For 13 crystals that contain vanadium we calculated the net spin moment per atom and degree of spin polarisation near the Fermi level with LAK, using VASP, and collected the results in the table below. The structures used here are not relaxed with the same method. They were relaxed earlier with PBEsol. Keep in mind that the mean atomic mass is fixed by the formula alone and is not a calculated result. Some of the crystals listed exist only on paper. Calculations like these do not show which of them can be made.

```
crystal	structure	mean atomic mass (u)	net moment per atom (μB)	degree of spin polarisation (%)
ZrHfVSe6	P3m1	88.3	0.217	3.88
VMnSb2	P-3m1	87.4	1.264	16.41
V2TeSe	C2/m	77.1	0.942	25.49
Hf2VRu2N5	I4/mmm	68.0	0.118	64.20
VMnAs2	P-3m1	63.9	1.070	8.01
Hf2Ti2VN5	I4mm	57.4	0.179	10.62
Ba2VSbO6	Fm-3m	54.3	0.200	100.00
HfVCu2O4	P4/mmm	52.6	0.354	21.88
Sm2VZnO6	P4/mmm	51.3	1.102	86.25
VInO3	R3c	42.8	0.400	99.95
Rb2KVF6	Fm-3m	37.5	0.200	100.00
VAlS3	R32	34.8	0.400	100.00
VO2	rutile	27.6	0.333	100.00
```

Of the crystals listed, VMnSb2 has the largest net spin moment per atom (1.264 μB) and Hf2VRu2N5 the smallest (0.118 μB). Within this set, there is no clear link between net spin moment per atom and degree of spin polarisation near the Fermi level. If you separate the 4 crystals that contain hafnium from the others, their mean net spin moment per atom is 0.217 μB, against 0.657 μB for the remainder.